Results for sheets that contain tin: electron affinity, ionisation energy and minimum direct gap

This step of the workflow collects the electron affinity, ionisation energy and minimum direct gap of 6 sheets that contain tin, each calculated with revPBE using GPAW. The calculations start from structures that were relaxed earlier with PBEsol.

```
crystal,electron affinity (eV),ionisation energy (eV),minimum direct gap (eV)
Sc2SnTe4,4.40,4.9,0.9
GeSnSe4,5.31,5.6,0.5
HfSnS4,6.14,6.4,1.0
ZrSnS4,6.10,6.5,1.0
SnSO4,3.36,7.9,4.6
HfSnO4,5.25,8.1,3.2
```

In this table, a larger minimum direct gap mostly goes along with a higher ionisation energy. One exception is Sc2SnTe4 compared with GeSnSe4: its minimum direct gap is larger, 0.9 eV against 0.5 eV, but its ionisation energy of 4.9 eV is lower than the 5.6 eV of GeSnSe4. Of the crystals in the table, HfSnO4 has the highest ionisation energy, at 8.1 eV, and Sc2SnTe4 has the lowest, at 4.9 eV.